Let's look at 9 crystals that contain ruthenium. We use VASP 6.6.1 with LAK to calculate their density of states near the Fermi level and Fermi velocity, and the table sums them up. We take the crystal structures as relaxed beforehand with r2SCAN, and compute everything here on top of them. The mean atomic mass in the table doesn't come from the calculations. We get it straight from the formula.

```
crystal           DOS within 0.2 eV of the Fermi level (states/eV per atom)  mean atomic mass (u)  mean Fermi velocity (×10⁵ m/s)
CuRu3 (Pmm2)                                                           1.16                  91.7                            2.98
NiRu3 (Pmm2)                                                           0.97                  90.5                            3.67
CoRu3 (Pmm2)                                                           0.93                  90.5                            3.85
CoRuMo2 (P3m1)                                                         0.78                  88.0                            4.14
TiTaRu2 (P4/mmm)                                                       0.63                 107.7                            3.31
RuRe3 (Imm2)                                                           0.63                 164.9                            5.20
TiAlRu2 (P4/mmm)                                                       0.58                  69.2                            3.96
NbAlCuRu (Pmmm)                                                        0.40                  71.1                            5.87
Al3Ru (R-3m)                                                           0.39                  45.5                            8.56
```

If we compare any two crystals, the one with the higher density of states near the Fermi level most often has the lower Fermi velocity. Not every pair follows it. CoRu3 has a density of states near the Fermi level of 0.93 states/eV per atom and TiTaRu2 one of 0.63 states/eV per atom, but the Fermi velocity of CoRu3 is 3.85 ×10⁵ m/s, which is higher than the 3.31 ×10⁵ m/s of TiTaRu2. Among these crystals, 3 contain aluminium. Their Fermi velocity averages 6.13 ×10⁵ m/s, compared with 3.86 ×10⁵ m/s for the others. The Fermi velocity runs from 2.98 ×10⁵ m/s for CuRu3 up to 8.56 ×10⁵ m/s for Al3Ru.